### Calculated mean nearest-neighbour distance, work function, surface energy and density of states near the Fermi level of films with (0001) faces

The table below lists the mean nearest-neighbour distance, work function, surface energy and density of states near the Fermi level of 13 films with (0001) faces, all calculated with PBEsol in VASP.

\begin{tabular}{lrrrrrr}
\hline
crystal & crystal structure & film & mean nearest-neighbour distance (Å) & work function (eV) & surface energy (J/m²) & DOS within 0.2 eV of the Fermi level (states/eV per atom) \\
\hline
Pd(0001) & P6\_3/mmc & 4.5 Å & 2.7333 & 5.365 & 1.6 & 2.353 \\
Mg3Au(0001) & P6\_3/mmc & 4.2 Å & 2.7492 & 3.029 & 0.9 & 0.415 \\
Mg(0001) & R-3m & 20.8 Å & 3.1599 & 3.722 & 0.6 & 0.423 \\
Tb(0001) & hcp & 5.6 Å & 3.3081 & 3.418 & 1.0 & 7.450 \\
Cd(0001) & hcp & 22.6 Å & 2.9405 & 3.918 & 0.3 & 0.215 \\
FeCo2(0001) & P-3m1 & 6.1 Å & 2.4404 & 5.043 & 2.5 & 1.174 \\
Sc(0001) & hcp & 10.2 Å & 3.1122 & 3.538 & 1.4 & 2.667 \\
CoNi3(0001) & P6\_3/mmc & 4.0 Å & 2.3776 & 5.202 & 2.3 & 1.553 \\
Pd2Pt(0001) & P-3m1 & 6.7 Å & 2.7443 & 5.375 & 1.8 & 2.068 \\
TaMo4(0001) & R-3m & 13.7 Å & 2.6228 & 4.065 & 3.3 & 0.722 \\
Al3Ni2(0001) & P-3m1 & 4.9 Å & 2.4187 & 4.420 & 1.8 & 0.341 \\
Zr2Ta3(0001) & R-3m & 4.9 Å & 2.6467 & 3.216 & 2.0 & 1.898 \\
Co2Ni(0001) & CdI2 type & 6.0 Å & 2.4331 & 5.266 & 2.7 & 1.373 \\
\hline
\end{tabular}

The surface energy ranges from 0.3 J/m² for Cd(0001) up to 3.3 J/m² for TaMo4(0001). Broadly speaking, the mean nearest-neighbour distance falls as the surface energy rises, though there are some exceptions. Tb(0001) and Cd(0001) are a case where the tendency fails, since Tb(0001) has the higher surface energy (1.0 J/m² compared with 0.3 J/m²) but a mean nearest-neighbour distance that is larger (3.3081 Å compared with 2.9405 Å).